## Calculated density of states near the Fermi level and Fermi velocity of crystals of two elements

For 6 crystals of two elements, the density of states near the Fermi level and Fermi velocity were calculated with RPBE, using ABINIT, and the results are collected in the following table. The structures used here are those obtained from a previous relaxation with PBE. Of the quantities listed, only the mean atomic mass is independent of the calculations, since it is fixed by the formula.

\begin{tabular}{lrrrr}
\hline
crystal & structure & mean atomic mass (u) & DOS within 0.2 eV of the Fermi level (states/eV per atom) & mean Fermi velocity (×10⁵ m/s) \\
\hline
TiAl & P4/mmm & 37.4 & 0.905 & 3.70 \\
MnAl & P4/mmm & 41.0 & 0.533 & 4.72 \\
AlNi & CsCl type & 42.8 & 0.420 & 7.19 \\
AlCo & CsCl type & 43.0 & 0.444 & 3.01 \\
AlAg & I4\_1/amd & 67.4 & 0.352 & 10.35 \\
SiSn & P-3m1 & 73.4 & 0.301 & 4.19 \\
\hline
\end{tabular}

Of the crystals listed, TiAl has the highest density of states near the Fermi level, at 0.905 states/eV per atom, and SiSn the lowest density of states near the Fermi level, at 0.301 states/eV per atom. As a rule, though with some exceptions, the crystals with a higher mean atomic mass are those with a lower density of states near the Fermi level. AlCo departs from this tendency. Its mean atomic mass is higher than that of AlNi (43.0 u against 42.8 u), yet its density of states near the Fermi level is higher (0.444 states/eV per atom against 0.420 states/eV per atom).